Computed volume per atom and density of crystals that contain manganese

Using PBE in VASP, we calculated the volume per atom and density of 13 crystals that contain manganese, which the table below summarizes. Mean atomic masses are obtained from the formula and are not results of the calculations.

| crystal | structure | mean atomic mass (u) | volume per atom (Å³) | density (g/cm³) |
|---|---|---|---|---|
| MnBe3Te4 | P-43m | 74.0 | 24.9 | 4.9 |
| Mn2RuSe4 | R-3m | 75.3 | 18.5 | 6.7 |
| NbMnN2 | P6/mmm | 44.0 | 14.8 | 4.9 |
| MnH5 | R-3m | 10.0 | 6.5 | 2.5 |
| Mn2Al2Cu | P-6m2 | 45.5 | 15.5 | 4.9 |
| MnF2 | P4_2/mnm | 31.0 | 13.6 | 3.8 |
| Mn3H | Cu3Au type | 41.5 | 9.6 | 7.2 |
| LiMnCl3 | cubic perovskite | 33.6 | 24.9 | 2.2 |
| Hf2MnS3 | P6/mmm | 84.7 | 20.8 | 6.8 |
| MnAl3 | Fm-3m | 34.0 | 14.0 | 4.0 |
| MnO | R-3m | 35.5 | 11.5 | 5.1 |
| Mn3Cr | Fm-3m | 54.2 | 10.9 | 8.2 |
| Mn2Te3S | P4mm | 87.5 | 27.4 | 5.3 |

Where the mean atomic mass is higher, the density is usually higher too. The trend does not hold for MnBe3Te4 and Mn3H. Although the mean atomic mass of MnBe3Te4 is higher (74.0 u compared with 41.5 u), its density is lower, at 4.9 g/cm³ against 7.2 g/cm³. MnBe3Te4 is less dense than Mn3H although its atoms are heavier, because they take up more room (24.9 Å³ per atom against 9.6 Å³).